Below, the density of states near the Fermi level and formation energy are listed for 10 crystals of space group C2/m that contain platinum. These values were obtained from calculations with PBE in GPAW. The mean atomic mass in the table was not calculated but follows from the formula of each crystal.

\begin{tabular}{lrrr}
\hline
crystal & DOS within 0.2 eV of the Fermi level (states/eV per atom) & mean atomic mass (u) & formation energy (eV/atom) \\
\hline
Al5Cu4Pt & 0.236 & 58.4 & -0.383 \\
Fe4NiPd2Pt & 0.647 & 86.2 & -0.096 \\
NiCu2Pt & 0.642 & 95.2 & -0.088 \\
Na4PtRuSb4 & 0.405 & 87.5 & -0.253 \\
FeNi2Pt & 1.272 & 92.1 & -0.079 \\
Cu2PdPt & 0.480 & 107.1 & -0.126 \\
Pt3Te2Se4 & 0.287 & 128.5 & -0.371 \\
Pt4Ge3 & 0.389 & 142.6 & -0.232 \\
FeCuPt2O4 & 0.628 & 71.7 & -0.654 \\
CoPt & 0.979 & 127.0 & -0.049 \\
\hline
\end{tabular}

The formation energy ranges from -0.654 eV/atom for FeCuPt2O4 to -0.049 eV/atom for CoPt. Where the formation energy is higher, the density of states near the Fermi level is mostly higher too. An exception is seen with Pt4Ge3 and FeCuPt2O4: Pt4Ge3 has the higher formation energy (-0.232 eV/atom against -0.654 eV/atom), yet its density of states near the Fermi level (0.389 states/eV per atom) is lower than that of FeCuPt2O4 (0.628 states/eV per atom). The mean formation energy is -0.088 eV/atom among the 3 crystals that contain nickel and -0.295 eV/atom among the others.